## Crystals that contain chromium: degree of spin polarisation near the Fermi level, mean nearest-neighbour distance, maximum atomic spin moment and density of states near the Fermi level

For 11 crystals that contain chromium, I calculated degree of spin polarisation near the Fermi level, mean nearest-neighbour distance, maximum atomic spin moment and density of states near the Fermi level with PBEsol in GPAW 26.7.0, and the table collects them.

```
crystal             degree of spin polarisation (%)  mean nearest-neighbour distance (Å)  max. spin moment of an atom (μB)  DOS within 0.2 eV of the Fermi level (states/eV per atom)
CrFeAs2 (P-3m1)                                  38                                2.413                              2.22                                                       0.61
CrAs (NiAs type)                                 22                                2.488                              2.17                                                       0.61
TiCrCN (R3m)                                     43                                2.050                              1.58                                                       0.75
Nb2Cr2C3 (I4/mmm)                                27                                2.045                              0.58                                                       0.90
MnCrP8 (C2)                                      50                                2.216                              0.87                                                       0.30
CrAgTeSe (R3m)                                   97                                2.450                              2.91                                                       0.44
CrAl2FeGe2 (P-4m2)                               27                                2.507                              1.71                                                       0.44
LaCrGe2 (Cmcm)                                   14                                2.663                              2.73                                                       0.63
CrPtTe4 (P-3m1)                                  19                                2.681                              2.71                                                       0.30
VCrSb2 (P-3m1)                                   41                                2.681                              2.53                                                       0.89
CaLu2CrO6 (R-3)                                 100                                2.010                              1.88                                                       0.54
```

Maximum atomic spin moment and density of states near the Fermi level show no clear relation here. With maximum atomic spin moment values of 2.73 μB and 2.71 μB, LaCrGe2 and CrPtTe4 are nearly matched, whereas their density of states near the Fermi level comes out at 0.63 states/eV per atom and 0.30 states/eV per atom.

These results say nothing about whether all the crystals can be made, and some of them exist only on paper.